Calculated formation energy and mean nearest-neighbour distance for crystals that contain barium

Each of the 10 crystals that contain barium in the table was calculated with PET-OMat-S in UPET, and the columns give the formation energy and mean nearest-neighbour distance that came out.

| crystal | formation energy (eV/atom) | mean nearest-neighbour distance (Å) |
|---|---|---|
| Ba2Bi (I4/mmm) | -0.76 | 3.647 |
| BaGe (Cmcm) | -0.61 | 3.078 |
| Ba6SbPN2 (P4/mmm) | -0.69 | 2.971 |
| Ba2AlAsSe6 (P4/mmm) | -0.87 | 2.768 |
| BaSrIn4P4 (P-3m1) | -0.60 | 2.767 |
| Ba2VAlSe6 (P4/mmm) | -1.07 | 2.708 |
| BaAg2SnS4 (C2/m) | -0.60 | 2.699 |
| BaLiGaP2 (I-4m2) | -0.81 | 2.669 |
| BaMn2P2 (I4/mmm) | -0.80 | 2.487 |
| Ba2BeN2 (I4/mmm) | -0.71 | 2.019 |

Ba2AlAsSe6 and BaSrIn4P4 have almost the same mean nearest-neighbour distance, 2.768 Å and 2.767 Å, but their formation energy differs clearly, -0.87 eV/atom against -0.60 eV/atom. For this set of crystals there is no obvious connection between the mean nearest-neighbour distance and the formation energy.